## Calculated Fermi velocity and density of states near the Fermi level for crystals that contain vanadium

I used CP2K 2026.2 with LDA to calculate the Fermi velocity and density of states near the Fermi level of the 11 crystals that contain vanadium in this table. The geometries come from an earlier relaxation with PBEsol. The mean atomic mass in the table is not a calculated result. It follows from the formula.

| crystal | mean atomic mass (u) | mean Fermi velocity (×10⁵ m/s) | DOS within 0.2 eV of the Fermi level (states/eV per atom) |
|---|---|---|---|
| VAgTe2 (R-3m) | 104 | 1.684 | 0.915 |
| VCo2Sn (Heusler) | 72 | 1.518 | 1.165 |
| VNi3 (I4/mmm) | 57 | 2.747 | 0.659 |
| ScVNi2 (P4/mmm) | 53 | 2.340 | 1.276 |
| V2GeO (Cmmm) | 48 | 2.927 | 0.734 |
| VNiSi (half-Heusler) | 46 | 1.379 | 1.343 |
| VAl3 (I4/mmm) | 33 | 2.004 | 0.255 |
| VMnB2 (Amm2) | 32 | 2.751 | 0.650 |
| TiVN2 (P4/mmm) | 32 | 5.158 | 0.630 |
| VC (rock salt) | 31 | 4.793 | 0.544 |
| ScVH2 (Pmmm) | 24 | 2.548 | 0.568 |

- On the whole, the density of states near the Fermi level is higher where the mean atomic mass is higher.
- One pair that does not fit is VAgTe2 (mean atomic mass 104 u, density of states near the Fermi level 0.915 states/eV per atom) and VNiSi (mean atomic mass 46 u, density of states near the Fermi level 1.343 states/eV per atom). The mean atomic mass of VAgTe2 is higher, and still its density of states near the Fermi level is lower.
- Of all entries, VNiSi comes out with the highest density of states near the Fermi level (1.343 states/eV per atom). The lowest density of states near the Fermi level is that of VAl3, at 0.255 states/eV per atom.